For 11 crystals of three elements, the formation energy, density of states near the Fermi level and density were calculated with r2SCAN+rVV10, using the unnamed code, and are collected in the table. The mean atomic mass is not a calculated result. It follows directly from the chemical formula.

```
crystal,formation energy (eV/atom),DOS within 0.2 eV of the Fermi level (states/eV per atom),mean atomic mass (u),density (g/cm³)
Li2TmIn (Heusler),-0.2772,2.22,74,6.120
CuHgI4 (P-4m2),-0.4825,0.71,129,5.948
WMoN2 (P3m1),-0.2243,0.62,77,10.997
NbMoSe4 (Cm),-0.8644,0.52,84,6.591
CaPd5Se (P4/mmm),-0.4466,0.36,93,9.171
AuPd2Sn (Heusler),-0.3948,0.36,132,13.228
In3NiPd (P3m1),-0.3774,0.29,102,9.121
GaBP2 (P-3m1),0.2488,0.28,36,4.116
GePb4C3 (R3m),1.2018,0.18,117,9.091
CoPdO2 (R-3m),-1.1219,0.12,49,8.089
Hf2CS2 (I4/mmm),-1.0595,0.08,87,7.056
```

No consistent tendency links the formation energy to the density of states near the Fermi level among the listed crystals.